## Effective electron mass and mean nearest-neighbour distance of crystals that contain magnesium

Values of effective electron mass and mean nearest-neighbour distance for 13 crystals that contain magnesium are given below. They were computed with SIESTA using revPBE.

| crystal | structure | electron mass (mₑ) | mean nearest-neighbour distance (Å) |
|---|---|---|---|
| Mg2Hg2TeSe3 | Cm | 0.085 | 2.70 |
| Mg2Zn2TeSe3 | Cm | 0.144 | 2.60 |
| Mg3Cd2Te3Se2 | Cm | 0.151 | 2.71 |
| Mg2ZnCdSe4 | Pm | 0.155 | 2.58 |
| Mg2ZnCd3O6 | C2/m | 0.168 | 2.24 |
| MgTe | wurtzite | 0.185 | 2.85 |
| Mg3ZnCd2O6 | C2/m | 0.215 | 2.17 |
| Mg6TeS5 | P3m1 | 0.256 | 2.52 |
| Mg4ZnO5 | I4/m | 0.305 | 2.15 |
| MgZnSi2O6 | Cm | 0.334 | 1.79 |
| MgSiO3 | C2/m | 0.368 | 1.80 |
| MgZnF4 | Cmmm | 0.509 | 2.07 |
| MgRh2O4 | spinel | 0.623 | 2.06 |

Of all entries, MgRh2O4 has the largest effective electron mass, at 0.623 mₑ, and Mg2Hg2TeSe3 the smallest, at 0.085 mₑ. A larger effective electron mass mostly goes with a smaller mean nearest-neighbour distance. One exception: effective electron mass is 0.185 mₑ for MgTe and 0.144 mₑ for Mg2Zn2TeSe3, while mean nearest-neighbour distance is 2.85 Å for MgTe and 2.60 Å for Mg2Zn2TeSe3, so the mean nearest-neighbour distance of MgTe is larger despite its larger effective electron mass. Crystals that contain selenium (4 entries) have a mean effective electron mass of 0.134 mₑ, the others one of 0.329 mₑ.